For 21 crystals of space group P4/mmm, the table shows density and volume per atom. These are results of r2SCAN calculations run in GPAW 26.7.0. Unlike the other columns, mean atomic mass follows from the formula alone.

```
crystal	density (g/cm³)	volume per atom (Å³)	mean atomic mass (u)
YSc5N6	4.59	11.98	33
CsN3	3.18	22.81	44
Li2ICl	3.24	22.60	44
V3Cr5	7.12	12.03	52
ZrMoN2	8.08	11.05	54
CsZn4P3	4.73	21.37	61
TaP4	6.04	16.77	61
Al5AgWMo	7.06	15.36	65
NaLaPb2O6	7.51	14.86	67
NaBiS2	5.38	22.85	74
Ge3SnTe2S2	5.48	24.83	82
WMoSe6	5.26	29.72	94
InAs	6.72	23.45	95
NbMo3	9.77	16.17	95
AgSbSe2	6.84	23.53	97
MgPbSe2	6.31	25.61	97
ZnCdTe2	6.94	25.88	108
SnPb3S4	6.91	26.10	109
PtRhMo6	11.85	15.31	109
Ba4BiSb	5.43	44.86	147
NaPb3	9.20	29.09	161
```

As a rule, though with exceptions, a crystal with a higher mean atomic mass here also has a larger volume per atom. PtRhMo6 goes against this. Its mean atomic mass is higher than that of Ge3SnTe2S2 (109 u against 82 u), yet its volume per atom is smaller (15.31 Å³ against 24.83 Å³). Mean volume per atom: 15.28 Å³ for the 3 crystals that contain nitrogen, 22.80 Å³ for the rest.